Films with (110) faces: mean nearest-neighbour distance and minimum direct gap

This entry collects calculated values of the mean nearest-neighbour distance and minimum direct gap for 11 films with (110) faces. All calculations were carried out in Quantum ESPRESSO 7.5 at the PBEsol level.

```
crystal        crystal structure                     film  mean nearest-neighbour distance (Å)  minimum direct gap (eV)
LiCl(110)              rock salt                    7.2 Å                               2.3623                      5.2
BaZnF4(110)               Cmc2_1                   12.1 Å                               2.0859                      4.5
KF(110)                rock salt                    5.6 Å                               2.5867                      4.5
NaCl(110)              rock salt                    9.9 Å                               2.7387                      4.3
PbS(110)               rock salt                    4.2 Å                               2.6995                      1.9
Ba3Ca2S5(110)                  –  11 Å, Ca at the surface                               2.9383                      1.4
GaAgTe2(110)               I-42d                    6.7 Å                               2.6123                      0.9
Al2SbP(110)                    –    9 Å, P at the surface                               2.4470                      0.7
HgSe(110)            zinc blende                    8.8 Å                               2.5884                      0.5
Y2Sc3N5(110)              I4/mmm                    4.7 Å                               2.1615                      0.4
SnSe(110)              rock salt                   12.6 Å                               2.8006                      0.4
```

The values of the minimum direct gap and of the mean nearest-neighbour distance appear largely unrelated in the present selection.